## Density of states near the Fermi level and Fermi velocity of crystals that contain silver

For 14 crystals that contain silver we calculated the density of states near the Fermi level and Fermi velocity with WC in GPAW, and the table collects those values. We took the structures as relaxed with PBE and then ran the calculations on them.

| crystal | DOS within 0.2 eV of the Fermi level (states/eV per atom) | mean Fermi velocity (×10⁵ m/s) |
|---|---|---|
| AlAgPtIr (P4mm) | 0.668 | 4.64 |
| Co2NiAg (P4mm) | 1.047 | 2.85 |
| AgIr (WC type) | 1.256 | 3.08 |
| InAg (C2/m) | 0.327 | 11.73 |
| CaAg (Cmcm) | 0.577 | 5.38 |
| InAgAu2 (P-6m2) | 0.254 | 10.28 |
| AlNiCuAg (F-43m) | 0.439 | 7.87 |
| NiAgAsCl (R3m) | 0.625 | 3.22 |
| NiAgAsI (R3m) | 0.652 | 3.75 |
| AgRu (WC type) | 1.416 | 3.17 |
| Ag3Au (Cu3Au type) | 0.275 | 10.48 |
| AgAu2Sb (P-6m2) | 0.325 | 10.68 |
| AlNiAgPt (P4mm) | 0.455 | 5.22 |
| CoAg (WC type) | 1.091 | 3.13 |

A crystal with a higher Fermi velocity here usually has a lower density of states near the Fermi level, though it isn't a strict rule. If you compare InAg with InAgAu2, it goes against the trend. InAg has the higher Fermi velocity (11.73 ×10⁵ m/s against 10.28 ×10⁵ m/s), and still its density of states near the Fermi level (0.327 states/eV per atom) is higher than that of InAgAu2 (0.254 states/eV per atom).